**Calculated change in volume per atom and distance to the site's neighbours of point defects in crystals that contain silver**

For 6 point defects in crystals that contain silver, the table gives the change in volume per atom and distance to the site's neighbours. These are calculated values, obtained with PBEsol in Quantum ESPRESSO.

| crystal | crystal structure | defect | change in volume (%) | mean distance to neighbours (Å) |
|---|---|---|---|---|
| Ag2F | CdI2 type | 25% C | -0.04 | 2.262 |
| SrAgAs | P6_3/mmc | 25% Cd | 2.00 | 2.631 |
| Ag3Au | P-6m2 | 25% Pt | -0.80 | 2.860 |
| Ag2O | P4_2/nnm | 12.5% N, −0.8% biaxial strain in the (001) plane | -0.93 | 1.981 |
| AgHF2 | R-3m | Mn-doped, cell of 32 atoms | -3.25 | 2.110 |
| AgO | P4_2/mmc | 25% Li | -8.82 | 2.020 |

If you sort the crystals by distance to the site's neighbours, the change in volume per atom mostly increases along with it, though a few crystals break the pattern. Compare Ag3Au with 25% Pt and Ag2F with 25% C. The distance to the site's neighbours is larger for Ag3Au with 25% Pt (2.860 Å against 2.262 Å), but the change in volume per atom of Ag3Au with 25% Pt is smaller (-0.80 % against -0.04 %), contrary to the trend. Of all the crystals listed, SrAgAs with 25% Cd has the largest change in volume per atom (2.00 %) and AgO with 25% Li the smallest (-8.82 %).